# Lattice thermal conductivity at 300 K, band gap and lattice parameter a of crystals of space group P-43m

Table entries give the lattice thermal conductivity at 300 K, band gap and lattice parameter a for 15 crystals of space group P-43m. These values come from PBEsol calculations carried out in the unnamed plane-wave code. The mean atomic mass requires no calculation of the crystal. It is fixed by the composition.

| crystal | lattice thermal conductivity at 300 K (W/(m K)) | band gap (eV) | a (Å) | mean atomic mass (u) |
|---|---|---|---|---|
| In4Sb3As | 9.51 | 0.000 | 6.412 | 112.44 |
| Si3Ge5 | 59.04 | 0.299 | 5.572 | 55.93 |
| GaAl3As4 | 38.60 | 1.062 | 5.672 | 56.29 |
| ZnCd3Te4 | 5.16 | 0.755 | 6.382 | 114.13 |
| GaIn3P4 | 45.72 | 0.767 | 5.767 | 67.26 |
| ZnCd3S4 | 11.27 | 1.206 | 5.705 | 66.36 |
| Si7Ge | 54.83 | 0.279 | 5.459 | 33.65 |
| Cd4TeS3 | 5.48 | 0.627 | 5.990 | 84.18 |
| Zn3CdS4 | 16.31 | 1.720 | 5.473 | 54.60 |
| In4As3P | 27.89 | 0.000 | 6.036 | 89.38 |
| In4SbAs3 | 12.15 | 0.000 | 6.198 | 100.73 |
| Si5Ge3 | 74.69 | 0.382 | 5.512 | 44.79 |
| Cd4Te3S | 3.68 | 0.522 | 6.322 | 108.06 |
| Hf3TiO8 | 3.84 | 3.453 | 5.032 | 59.28 |
| Ga3AlAs4 | 29.65 | 0.748 | 5.663 | 66.98 |

In general, the lattice thermal conductivity at 300 K falls as the mean atomic mass rises, though not in every case. The tendency does not hold for In4As3P and Hf3TiO8. Of the two, In4As3P has the higher mean atomic mass, at 89.38 u compared with 59.28 u. Its lattice thermal conductivity at 300 K, however, is higher: 27.89 W/(m K) compared with 3.84 W/(m K).

With mean atomic masses of 67.26 u and 66.36 u, GaIn3P4 and ZnCd3S4 are close in mean atomic mass. In lattice thermal conductivity at 300 K they are far apart, at 45.72 W/(m K) and 11.27 W/(m K). The mean lattice thermal conductivity at 300 K is 62.85 W/(m K) for the 3 crystals that contain germanium. It is 17.44 W/(m K) for all other crystals in the table. The lattice thermal conductivity at 300 K ranges from 3.68 W/(m K) for Cd4Te3S to 74.69 W/(m K) for Si5Ge3.